### Calculated electron affinity, surface energy, band gap and ionisation energy of films with (11-20) faces

This table collects calculated electron affinity, surface energy, band gap and ionisation energy for 8 films with (11-20) faces, obtained with PBEsol in SIESTA 5.4.2.

| crystal | crystal structure | film | electron affinity (eV) | surface energy (J/m²) | band gap (eV) | ionisation energy (eV) |
|---|---|---|---|---|---|---|
| Zn2SeS(11-20) | R3m | 7.8 Å | 3.4 | 0.5 | 2.45 | 5.9 |
| CdHgS2(11-20) | P3m1 | 6.2 Å | 3.9 | 0.4 | 1.90 | 5.8 |
| ZnCdO2(11-20) | P3m1 | 16.8 Å | 5.0 | 0.9 | 0.48 | 5.4 |
| AlGa4P5(11-20) | R3m | 7.7 Å | 4.2 | 0.9 | 1.16 | 5.4 |
| Al2GaAs2P(11-20) | P3m1 | 7.9 Å | 4.2 | 0.8 | 1.08 | 5.2 |
| Hg5Te3Se2(11-20) | R3m | 9.0 Å | 4.3 | 0.2 | 0.87 | 5.1 |
| In4As2PN(11-20) | R3m | 10.2 Å | 4.5 | 0.4 | 0.45 | 4.9 |
| LaYO3(11-20) | P-3m1 | 5.7 Å | 0.9 | 1.4 | 2.79 | 3.7 |

Across the table, knowing the ionisation energy of a crystal says little about its band gap. Of all entries, Zn2SeS(11-20) has the highest ionisation energy, 5.9 eV, and LaYO3(11-20) the lowest, 3.7 eV.